The table lists the band gap, ionisation energy and electron affinity of 9 films that contain tellurium, calculated with WC in SIESTA. These calculations were performed on structures previously relaxed with r2SCAN.

| crystal | crystal structure | film | band gap (eV) | ionisation energy (eV) | electron affinity (eV) |
|---|---|---|---|---|---|
| MgZn4Te5(11-20) | R3m | 8.7 Å | 2.1 | 5.38 | 3.248 |
| MgHgTe2(11-20) | R3m | 4.6 Å | 2.2 | 5.54 | 3.314 |
| Zn5Te4Se(11-20) | R3m | 8.5 Å | 2.0 | 5.36 | 3.404 |
| SnPb2Te2Se(11-20) | P-3m1 | 8.9 Å | 0.8 | 4.51 | 3.739 |
| Sc2Ge2Te4Se(010) | Cm | 11.5 Å | 1.1 | 4.90 | 3.809 |
| GeSn4Te4Se(11-20) | R3m | 8.7 Å | 0.7 | 4.67 | 3.934 |
| Ge2Sb2Te5(010) | Cm | 12.0 Å | 0.5 | 4.55 | 4.013 |
| Ge2TeSe(010) | Cm | 8.1 Å | 0.9 | 4.92 | 4.057 |
| Sn2Te5(010) | C2/m | 10.7 Å | 0.4 | 4.53 | 4.099 |

Among these crystals, the band gap reached its maximum of 2.2 eV for MgHgTe2(11-20) and its minimum of 0.4 eV for Sn2Te5(010). A tendency was seen for the ionisation energy to be higher in crystals with a larger band gap. Compared with Ge2Sb2Te5(010), SnPb2Te2Se(11-20) had a larger band gap (0.8 eV against 0.5 eV) but a lower ionisation energy (4.51 eV against 4.55 eV), contrary to the trend. The 3 crystals that contain tin had a mean band gap of 0.6 eV, compared with 1.5 eV for the remainder.